Collected below are the maximum atomic spin moment and maximum gap near the Fermi level of 7 point defects in crystals that contain cadmium, obtained from HSE06 calculations carried out with VASP. Relaxation of the crystal structures had been carried out with PBEsol before the present calculations.

```
crystal,crystal structure,defect,max. spin moment of an atom (μB),max. gap near the Fermi level (eV)
CdTe,I-4m2,"In-doped, +0.75% biaxial strain in the (001) plane, cell of 32 atoms",0.10,1.1
Cd2Sb2O7,Fd-3m,"Sb vacancy, cell of 43 atoms",0.77,1.0
CdI2,–,"7.14% S, sheet",0.47,2.5
CdS,wurtzite,5.56% Sb,0.33,1.2
CdSe,zinc blende,25% Mn,4.46,1.5
CdO,rock salt,25% Cr,3.77,0.8
CdAs2O6,P-31m,"Mo-doped, cell of 27 atoms",0.82,2.0
```

No clear relation between maximum atomic spin moment and maximum gap near the Fermi level emerges from this table. Of the crystals listed, CdI2 with 7.14% S has the largest maximum gap near the Fermi level, at 2.5 eV, and CdO with 25% Cr the smallest, at 0.8 eV.